This table gives mean nearest-neighbour distance, density of states near the Fermi level, surface energy and work function for 13 films that contain hafnium. They were computed in VASP at the r2SCAN level.

| crystal | crystal structure | film | mean nearest-neighbour distance (Å) | DOS within 0.2 eV of the Fermi level (states/eV per atom) | surface energy (J/m²) | work function (eV) |
|---|---|---|---|---|---|---|
| HfTiN2(010) | Pmmn | 8.7 Å | 2.1188 | 0.4 | 1.6 | 2.20 |
| SrHfB2C2(11-20) | P-3m1 | 5.9 Å | 1.9690 | 0.3 | 1.1 | 2.35 |
| Zr2Hf3N5(010) | Immm | 4.5 Å | 2.2124 | 0.4 | 1.6 | 2.72 |
| ZrHf4N5(010) | Immm | 4.5 Å | 2.2045 | 0.5 | 1.7 | 2.83 |
| ZrHf2TiN4(010) | C2/m | 6.3 Å | 2.0758 | 0.5 | 2.9 | 3.25 |
| Hf2CN(11-20) | R-3m | 6.4 Å | 2.1350 | 0.3 | 3.4 | 3.34 |
| Hf2NbC3(001) | I4/mmm | 6.8 Å | 2.2302 | 0.2 | 1.9 | 3.45 |
| Hf2Ge(101) | I4/mcm | 8.2 Å | 2.7484 | 0.6 | 2.1 | 3.57 |
| HfTi3N2(010) | Amm2 | 13.9 Å | 2.0820 | 0.6 | 2.4 | 3.61 |
| HfTi2CN2(10-10) | P-3m1 | 5.4 Å | 1.9662 | 0.5 | 3.1 | 4.08 |
| HfMo2Si6(001) | C222 | 6.5 Å | 2.5223 | 0.5 | 2.2 | 4.14 |
| HfTiSi2(010) | P2_1/m | 3.7 Å | 2.5247 | 0.6 | 2.0 | 4.20 |
| HfB2(11-20) | P6/mmm | 4.7 Å | 1.9965 | 0.4 | 3.6 | 4.26 |

The surface energy and the work function tend to rise together: a higher surface energy usually goes with a larger work function. Compare Hf2CN(11-20) and HfTiSi2(010): the surface energy is 3.4 J/m² for Hf2CN(11-20) and 2.0 J/m² for HfTiSi2(010), while the work function is 3.34 eV and 4.20 eV. So the crystal with the higher surface energy here has the smaller work function.